## Tantalum vacancies: density of states near the Fermi level and defect formation energy

For 19 tantalum vacancies, the density of states near the Fermi level and defect formation energy given here were calculated with r2SCAN, using GPAW.

\begin{tabular}{lrrrr}
\hline
crystal & crystal structure & defect & DOS within 0.4 eV of the Fermi level (states/eV per atom) & defect formation energy (eV) \\
\hline
Ta2W & P4/mmm & Ta vacancy (next to 8 W), cell of 23 atoms & 0.985 & 5.2 \\
TaNbW2 & Pmmm & Ta vacancy, cell of 31 atoms & 0.703 & 3.7 \\
TaMoC2 & P-6m2 & Ta vacancy, cell of 35 atoms & 0.434 & 4.6 \\
TaNbC & P3m1 & Ta vacancy, cell of 26 atoms & 0.422 & 5.1 \\
TaWC2 & Pmm2 & Ta vacancy, cell of 31 atoms & 0.417 & 5.0 \\
TiTaCN & P4/mmm & Ta vacancy, cell of 31 atoms & 0.335 & 2.3 \\
TaMoN2 & P6\_3/mmc & Ta vacancy, cell of 31 atoms & 0.317 & 3.5 \\
TaGe2 & P6\_222 & Ta vacancy, cell of 26 atoms & 0.315 & 1.8 \\
TaNb2CN2 & P3m1 & Ta vacancy, cell of 23 atoms & 0.311 & 4.1 \\
TaW2N3 & R32 & Ta vacancy, cell of 23 atoms & 0.304 & -0.5 \\
TaN & NiAs type & Ta vacancy, cell of 35 atoms & 0.302 & 0.2 \\
Ta2W2Si5Ge3 & Pm & Ta vacancy (next to 3 Ge and 7 Si), cell of 23 atoms & 0.299 & 3.6 \\
ScTaC2 & Pmmn & Ta vacancy, cell of 31 atoms & 0.286 & 9.6 \\
TiTaNb2C4 & P2/m & Ta vacancy, cell of 31 atoms & 0.263 & 5.3 \\
TiTa3Si8 & C222 & Ta vacancy (10-fold site), cell of 23 atoms & 0.258 & 3.3 \\
TiTaNbC3 & I4mm & Ta vacancy, cell of 29 atoms & 0.243 & 5.4 \\
HfTa2C3 & P-3m1 & Ta vacancy, cell of 23 atoms & 0.216 & 5.4 \\
Hf2Ta3C5 & R-3m & Ta vacancy (site 2 of 2), cell of 29 atoms & 0.209 & 4.5 \\
TaNbN2 & Cm & Ta vacancy (site 1 of 2), cell of 23 atoms & 0.194 & 3.5 \\
\hline
\end{tabular}

Of all entries, the Ta vacancy in TaNbN2 has the lowest density of states near the Fermi level at 0.194 states/eV per atom, and the Ta vacancy in Ta2W the highest at 0.985 states/eV per atom. In this table, the defect formation energy and the density of states near the Fermi level show no clear relation to each other. All defects here are neutral. Their energies refer to atoms exchanged with the pure elements.